We calculated the gap between filled and empty levels and maximum atomic spin moment of 9 point defects in crystals that contain sulfur with r2SCAN, using the unnamed plane-wave code, and list them in the following table. Crystal structures were taken from earlier PBE relaxations.

| crystal | crystal structure | defect | gap between filled and empty levels (eV) | max. spin moment of an atom (μB) |
|---|---|---|---|---|
| Cd5Se2S3 | Cm | 16.7% Bi | 0.38 | 0.2 |
| HgS | P3_221 | Bi-doped, cell of 24 atoms | 0.67 | 0.3 |
| Al2S3 | P6_1 | Al vacancy (5-fold site), cell of 29 atoms | 0.61 | 0.3 |
| Pb4TeSeS2 | P2/m | Pb-on-S antisite (site 1 of 2), cell of 32 atoms | 0.00 | 0.4 |
| PbS | rock salt | S-on-Pb antisite, cell of 32 atoms | 0.08 | 0.5 |
| WS2 | – | V-doped, sheet, cell of 36 atoms | 0.00 | 0.5 |
| Cr4AlCuS8 | F-43m | Cd-doped, cell of 28 atoms | 0.00 | 2.8 |
| MnS | Cmc2_1 | S vacancy, cell of 31 atoms | 1.71 | 4.2 |
| MnCd2S3 | P3m1 | Se-doped, cell of 24 atoms | 0.93 | 4.3 |

The maximum atomic spin moment is largest for Se-doped MnCd2S3, at 4.3 μB, and smallest for Cd5Se2S3 with 16.7% Bi, at 0.2 μB. The values of gap between filled and empty levels scatter without a clear dependence on maximum atomic spin moment.